The table lists the minimum optical phonon frequency and minimum direct gap of 6 crystals that contain strontium, calculated with vdW-DF-C09 in SIESTA 5.4.2.

| crystal | structure | min. optical phonon at Γ (cm⁻¹) | minimum direct gap (eV) |
|---|---|---|---|
| SrPbH4 | P4/nmm | -477 | 0.4 |
| Sr2PbO4 | I4/mmm | -58 | 1.4 |
| SrPbCl4 | P4/nmm | -54 | 3.0 |
| SrBr2 | rutile | -43 | 4.8 |
| SrTiO3 | cubic perovskite | -29 | 2.2 |
| Sr2SiO4 | I4/mmm | 152 | 4.7 |

The minimum direct gap spans from 0.4 eV for SrPbH4 to 4.8 eV for SrBr2. In most cases, the minimum optical phonon frequency is higher where the minimum direct gap is larger. The trend does not hold for SrPbCl4 and SrTiO3. Although the minimum direct gap of SrPbCl4 is larger (3.0 eV versus 2.2 eV), its minimum optical phonon frequency, -54 cm⁻¹, is lower than that of SrTiO3, -29 cm⁻¹. The mean minimum direct gap is 1.6 eV among the 3 crystals that contain lead and 3.9 eV among the others.

Where the tabulated phonon frequency is negative, it stands for an imaginary frequency. This signals that the structure cannot remain stable in this form.